The table covers 17 point defects in crystals that contain arsenic. Each row gives the maximum gap near the Fermi level and substitution energy as calculated with PBE in Quantum ESPRESSO 7.5.

| crystal | crystal structure | defect | max. gap near the Fermi level (eV) | substitution energy (eV) |
|---|---|---|---|---|
| Mg2CdAsP | P3m1 | Al-doped, cell of 30 atoms | 0.57 | −0.21 |
| AsH4F | P6_3mc | O-doped, cell of 36 atoms | 2.87 | 1.48 |
| Al3Sb2As | P3m1 | Sn-doped, cell of 24 atoms | 0.42 | 1.14 |
| Al3SbAs2 | I-4m2 | S-doped, cell of 30 atoms | 1.18 | −0.49 |
| Al5GaAs6 | P3m1 | In-doped, cell of 36 atoms | 1.04 | 0.59 |
| AlGa2AsP2 | Imm2 | N-doped, cell of 30 atoms | 1.02 | 0.52 |
| Al2SbAs | Cm | Si-doped, cell of 24 atoms | 0.76 | 1.60 |
| MgSnAs2 | I-42d | Ga-doped, cell of 32 atoms | 0.47 | 0.34 |
| B2SbAs | R3m | Si-doped, cell of 28 atoms | 0.78 | −0.60 |
| VBi2AsO8 | I-4 | Cd-doped, cell of 24 atoms | 2.34 | 1.98 |
| Al4GaAsP4 | Cm | Si-doped, cell of 30 atoms | 1.35 | 2.56 |
| Al4AsP3 | R3m | Ga-doped, cell of 32 atoms | 1.38 | 0.44 |
| Ga3As2P | P3m1 | C-doped, +0.5% biaxial strain in the (0001) plane, cell of 24 atoms | 0.26 | 3.06 |
| Ga2InAsP2 | I-4m2 | S-doped, cell of 30 atoms | 0.51 | 0.31 |
| KMgAs | P4/nmm | Al-doped, cell of 24 atoms | 0.94 | 1.33 |
| GaAlAs2 | R3m | Si-doped, cell of 28 atoms | 0.58 | 1.44 |
| Al3AsP2 | P3m1 | Sb-doped, cell of 24 atoms | 0.94 | 1.11 |

Of all entries, C-doped Ga3As2P has the highest substitution energy (3.06 eV), while the substitution energy of Si-doped B2SbAs is lowest (−0.60 eV). For this set, knowing the substitution energy tells you little about the maximum gap near the Fermi level.